# Summary of defect formation energy and gap between filled and empty levels for point defects in crystals that contain selenium

This memo covers 11 point defects in crystals that contain selenium. Their defect formation energy and gap between filled and empty levels were calculated with VASP using r2SCAN+rVV10, and the results are tabulated below.

```
crystal	crystal structure	defect	defect formation energy (eV)	gap between filled and empty levels (eV)
Mo4Te7Se	Cm	Mo vacancy (site 4 of 4), cell of 23 atoms	3.5	0.00
MoSe2	P6_3/mmc	Mo vacancy, cell of 23 atoms	5.6	0.00
W4Te7Se	Cm	W vacancy (site 2 of 4), cell of 23 atoms	2.5	0.00
GeBi3SbSe7	P3m1	Ge-on-Se antisite (site 7 of 7), cell of 36 atoms	2.4	0.05
W2Mo2TeSe7	Cm	Mo-on-Se antisite (site 1 of 7), cell of 24 atoms	5.1	0.15
GeSnTeSe	Pm	Se-on-Ge antisite (next to 1 Se and 2 Te), cell of 32 atoms	1.1	0.22
Mo2Te3Se	P3m1	Te vacancy (site 1 of 3), cell of 23 atoms	2.7	0.24
GeBiSb3Se7	P3m1	Se vacancy (site 5 of 7), cell of 35 atoms	1.5	0.52
WMoTe2Se2	P3m1	Mo-on-W antisite (site 1 of 2), cell of 36 atoms	-0.6	0.57
GeSnSeS	Pm	S vacancy (next to 2 Ge and 1 Sn), cell of 31 atoms	2.5	0.59
WMoSe4	C2/m	Mo-on-W antisite, cell of 24 atoms	-0.4	1.02
```

Broadly, gap between filled and empty levels and defect formation energy move in opposite directions: where the gap between filled and empty levels is larger, the defect formation energy is usually lower. Compare the S vacancy in GeSnSeS with the Se-on-Ge antisite in GeSnTeSe: gap between filled and empty levels 0.59 eV against 0.22 eV, defect formation energy 2.5 eV against 1.1 eV. Here the larger gap between filled and empty levels comes with a higher defect formation energy, contrary to the tendency.

The defects carry no charge, and the energies quoted assume atoms are exchanged with the pure elements.